Listed here are 10 crystals of space group Pmm2 that contain nitrogen together with their densities of states near the Fermi level, as calculated in VASP at the r2SCAN level. All structures used here had previously been relaxed with PBE. The mean atomic mass is not a calculated result but follows directly from the formula.

| crystal | mean atomic mass (u) | DOS within 0.2 eV of the Fermi level (states/eV per atom) |
|---|---|---|
| TaWN2 | 98 | 0.386 |
| TaWCN | 98 | 0.082 |
| TaMoN2 | 76 | 0.383 |
| TaNbN2 | 75 | 0.041 |
| ZrHf2TiN4 | 69 | 0.346 |
| TaCrN2 | 65 | 0.493 |
| TaNb3N4 | 64 | 0.180 |
| TiWCN | 64 | 0.607 |
| AlGaSbN | 58 | 0.275 |
| Ga4AsN3 | 49 | 0.077 |

The highest density of states near the Fermi level here belongs to TiWCN (0.607 states/eV per atom), and the lowest to TaNbN2 (0.041 states/eV per atom). Within this set, the mean atomic mass and the density of states near the Fermi level vary largely independently of each other.